Computed electron affinity, ionisation energy and minimum direct gap for a set of sheets that contain tellurium

We begin with a table of 8 sheets that contain tellurium and their electron affinity, ionisation energy and minimum direct gap. The values come from calculations with optB88-vdW, carried out in CP2K. These calculations start from structures that had been relaxed with PBE+D3(BJ), not with the method used for the values themselves.

```
crystal	form	electron affinity (eV)	ionisation energy (eV)	minimum direct gap (eV)
MoTeSe	single layer	3.8	5.1	1.350
MoTeS	2 layers	5.2	6.1	1.419
BiSbTe2S	single layer	4.4	5.3	1.217
As2Te3	single layer	4.1	4.8	0.905
CdMoTeO6	single layer	5.0	8.3	3.319
GaTe	2 layers	3.6	4.5	1.032
GaInTeSe	2 layers	4.5	5.3	0.908
WMoTe4	single layer	3.0	4.2	1.171
```

The ionisation energy ranges from 4.2 eV for WMoTe4 to 8.3 eV for CdMoTeO6. There is a tendency in the table for the ionisation energy to be higher where the electron affinity is larger. We should not read too much into this tendency. For MoTeS the electron affinity is 5.2 eV and for CdMoTeO6 it is 5.0 eV, so MoTeS has the larger electron affinity. Its ionisation energy, however, is lower, at 6.1 eV against 8.3 eV.